For 11 films that contain oxygen, this entry gives minimum direct gap and electron affinity as obtained from LDA calculations in CP2K. All structures were first relaxed with PBEsol.

| crystal | crystal structure | film | minimum direct gap (eV) | electron affinity (eV) |
|---|---|---|---|---|
| ScAlCu2O4(010) | C2/m | 6.1 Å | 1.970 | 2.93 |
| PbSO3(001) | Pnma | 6.8 Å | 3.267 | 3.10 |
| Mg3ZnO4(11-20) | R-3m | 6.0 Å | 1.290 | 3.78 |
| NaSc2AgO4(010) | C2/m | 6.4 Å | 2.710 | 2.41 |
| MgO(10-10) | P6_3/mmc | 15.1 Å | 3.077 | 2.48 |
| Ag2O(111) | Pn-3m | 8.1 Å | 0.552 | 5.01 |
| Zr2Ge4SeO11(10-11) | – | 12 Å, Se at the surface | 2.185 | 4.03 |
| GaPN2O(010) | Cm | 17.6 Å | 3.068 | 4.68 |
| ZrO2(100) | – | 8 Å, O at the surface | 3.450 | 4.28 |
| SiGeN2O(001) | P2_1 | 14.4 Å | 3.054 | 4.03 |
| Sc2O3(0001) | P-3m1 | 11.1 Å | 3.956 | 3.64 |

Between NaSc2AgO4(010), at 2.41 eV, and Ag2O(111), at 5.01 eV, lie all other electron affinities of the table. Across these crystals, electron affinities and minimum direct gaps vary without evident connection. Averaged over the 3 crystals that contain scandium, the electron affinity is 2.99 eV, against 3.92 eV for the rest.